**Computed values of substitution energy and density of states near the Fermi level for manganese-doped crystals**

For 13 manganese-doped crystals, the substitution energy and density of states near the Fermi level were calculated with PBE, using VASP. The results are given in the table below.

| crystal | crystal structure | defect | substitution energy (eV) | DOS within 0.4 eV of the Fermi level (states/eV per atom) |
|---|---|---|---|---|
| CoNiSi4 | R-3m | Mn-doped, cell of 24 atoms | 1.06 | 0.31 |
| Fe7Co | Im-3m | Mn-doped, cell of 32 atoms | 0.52 | 0.86 |
| MoN | P6_3/mmc | Mn-doped, cell of 32 atoms | 0.23 | 0.44 |
| Fe | bcc | Mn-doped, cell of 32 atoms | 0.21 | 0.94 |
| Cu | fcc | Mn-doped, cell of 27 atoms | 0.39 | 0.34 |
| LuNi2B2C | I4/mmm | Mn-doped, cell of 30 atoms | 0.10 | 0.28 |
| TiNbCN | R3m | Mn-doped, cell of 28 atoms | 3.21 | 0.41 |
| InN | rock salt | Mn-doped, cell of 32 atoms | 0.07 | 0.10 |
| TaRe | Cmmm | Mn-doped, cell of 32 atoms | 0.46 | 0.59 |
| HfTiSi2 | P2_1/m | Mn-doped, cell of 32 atoms | 1.92 | 0.42 |
| CoNiSi3Ge | R3m | Mn-doped, cell of 24 atoms | 0.86 | 0.38 |
| MoSiGe | I4mm | Mn-doped, cell of 27 atoms | 0.96 | 0.23 |
| NbAl10Mo | R-3 | Mn-doped, cell of 48 atoms | 0.78 | 0.25 |

Knowing the density of states near the Fermi level of a crystal in this table gives no clear indication of its substitution energy. Of all crystals listed, Mn-doped Fe has the highest density of states near the Fermi level (0.94 states/eV per atom), while Mn-doped InN has the lowest (0.10 states/eV per atom). The defect energies are for neutral defects, with atoms exchanged with the pure elements.